Crystals that contain lithium: band gap, mean nearest-neighbour distance, effective electron mass and density

All values in the table below are results of calculations with r2SCAN+D3(BJ) in the unnamed plane-wave code. They give the band gap, mean nearest-neighbour distance, effective electron mass and density of 10 crystals that contain lithium.

| crystal | structure | band gap (eV) | mean nearest-neighbour distance (Å) | electron mass (mₑ) | density (g/cm³) |
|---|---|---|---|---|---|
| Li2SO4 | P2_1/c | 7.04 | 1.5984 | 0.63 | 2.29 |
| LiH3CO3 | Pna2_1 | 5.86 | 1.1969 | 2.88 | 1.58 |
| LiGeBO4 | I-4 | 5.56 | 1.5826 | 0.58 | 3.72 |
| Na3Li5Se4 | P-43m | 3.45 | 2.6806 | 0.29 | 2.82 |
| Na7LiSe4 | P-43m | 2.85 | 2.8479 | 0.27 | 2.75 |
| KLiTa2O6 | Fm-3m | 2.75 | 2.1401 | 0.42 | 6.78 |
| Li4TaNb2BiO12 | R3 | 2.52 | 1.9408 | 2.40 | 6.22 |
| LiPO2 | P3m1 | 1.76 | 1.8031 | 1.27 | 2.47 |
| LiAsI4 | C2/m | 1.61 | 2.8834 | 0.46 | 4.88 |
| LiCuS | half-Heusler | 1.47 | 2.3729 | 0.25 | 4.14 |

- The largest effective electron mass in the table belongs to LiH3CO3, with 2.88 mₑ, and the smallest to LiCuS, with 0.25 mₑ.
- A larger mean nearest-neighbour distance goes, as a rule, with a smaller effective electron mass.
- A counterexample is provided by Li4TaNb2BiO12 and LiGeBO4. The mean nearest-neighbour distance is 1.9408 Å for Li4TaNb2BiO12 and 1.5826 Å for LiGeBO4, so that of Li4TaNb2BiO12 is larger. The effective electron mass is 2.40 mₑ for Li4TaNb2BiO12 and 0.58 mₑ for LiGeBO4, so that of Li4TaNb2BiO12 is larger.
- A further exception is LiAsI4, whose mean nearest-neighbour distance of 2.8834 Å is larger than the 2.3729 Å of LiCuS, while its effective electron mass of 0.46 mₑ is larger than that of LiCuS (0.25 mₑ).
- A mean effective electron mass of 1.36 mₑ is found for the 6 crystals that contain oxygen, and one of 0.32 mₑ for the rest.